Calculated with rev-vdW-DF2 in Quantum ESPRESSO: band gap, elastic constant C11, mean nearest-neighbour distance and formation energy of 7 crystals of space group R3m.

<table>
<tr><th>crystal</th><th>band gap (eV)</th><th>C11 (GPa)</th><th>mean nearest-neighbour distance (Å)</th><th>formation energy (eV/atom)</th></tr>
<tr><td>In2TeSe</td><td>0.000</td><td>55</td><td>2.77</td><td>−0.38</td></tr>
<tr><td>BN</td><td>4.086</td><td>894</td><td>1.45</td><td>−1.35</td></tr>
<tr><td>Ga2TeSe</td><td>0.254</td><td>77</td><td>2.52</td><td>−0.42</td></tr>
<tr><td>Al2TeSe</td><td>1.045</td><td>79</td><td>2.57</td><td>−0.53</td></tr>
<tr><td>WSe2</td><td>0.981</td><td>191</td><td>2.54</td><td>−0.55</td></tr>
<tr><td>WS2</td><td>0.979</td><td>244</td><td>2.42</td><td>−0.97</td></tr>
<tr><td>Al2SeS</td><td>1.302</td><td>100</td><td>2.40</td><td>−0.88</td></tr>
</table>

Of all entries, BN shows the highest elastic constant C11 (894 GPa) and In2TeSe the lowest (55 GPa). As a rule, where the elastic constant C11 is higher, the formation energy is lower.

WSe2 and Al2SeS go against this. WSe2 has the higher elastic constant C11 (191 GPa against 100 GPa), yet its formation energy is higher: −0.55 eV/atom against −0.88 eV/atom. Down the group the elastic constant C11 drops without a break: Al2TeSe 79 GPa, Ga2TeSe 77 GPa, In2TeSe 55 GPa.